For 9 crystals of space group P6_3/mmc, the magnetocrystalline anisotropy per volume, lattice parameter a and density of states near the Fermi level were calculated with PBEsol, using the unnamed code. The results are given in the following table.

| crystal | magnetic anisotropy per volume, positive for an easy axis (MJ/m³) | a (Å) | DOS within 0.2 eV of the Fermi level (states/eV per atom) |
|---|---|---|---|
| MnNiGe | 0.30 | 4.0079 | 0.659 |
| MnNiSn | 0.52 | 4.3104 | 0.695 |
| MnGaNi | -0.25 | 4.0646 | 0.574 |
| Mn3Sn | -0.98 | 5.3660 | 1.042 |
| MnCoGe | -0.01 | 4.0206 | 0.796 |
| Mn3Ge | -2.14 | 5.0850 | 1.287 |
| MnNiSi | 0.05 | 3.9049 | 0.602 |
| MnRuGe | -0.45 | 4.2334 | 0.565 |
| Mn3Si | -1.96 | 4.9966 | 1.399 |

The magnetocrystalline anisotropy per volume was highest for MnNiSn, at 0.52 MJ/m³, and lowest for Mn3Ge, at -2.14 MJ/m³. A tendency was apparent for the lattice parameter a to be smaller in crystals whose magnetocrystalline anisotropy per volume was higher. An exception to this tendency was MnNiSn: its magnetocrystalline anisotropy per volume was higher than that of MnCoGe (0.52 MJ/m³ against -0.01 MJ/m³), yet its lattice parameter a was larger (4.3104 Å against 4.0206 Å). In the series MnNiSi 0.05 MJ/m³, MnNiGe 0.30 MJ/m³, MnNiSn 0.52 MJ/m³, where a single element was replaced by the next one down its group, the magnetocrystalline anisotropy per volume rose at each step.